Calculations with PBE in VASP give the lattice parameter a and density of the 6 crystals with the zinc-blende structure that contain fluorine shown in the table. The column for mean atomic mass reflects the formula alone, not the calculations.

```
crystal   a (Å)  density (g/cm³)  mean atomic mass (u)
InF      5.8055             4.54                  66.9
NaF      5.1173             2.08                  21.0
HfF      5.0778            10.02                  98.7
TaF      4.9319            11.07                 100.0
MoF      4.8902             6.53                  57.5
WF       4.8599            11.74                 101.4
```

The largest lattice parameter a, 5.8055 Å, belongs to InF, the smallest, 4.8599 Å, to WF. The density broadly runs against the lattice parameter a: crystals whose lattice parameter a is larger mostly have a lower density.

The tendency does not hold for InF and NaF: the lattice parameter a of InF is larger (5.8055 Å against 5.1173 Å), while its density is higher (4.54 g/cm³ against 2.08 g/cm³). The lattice parameter a of MoF (4.8902 Å) is close to that of WF (4.8599 Å), while the density is 6.53 g/cm³ and 11.74 g/cm³ respectively.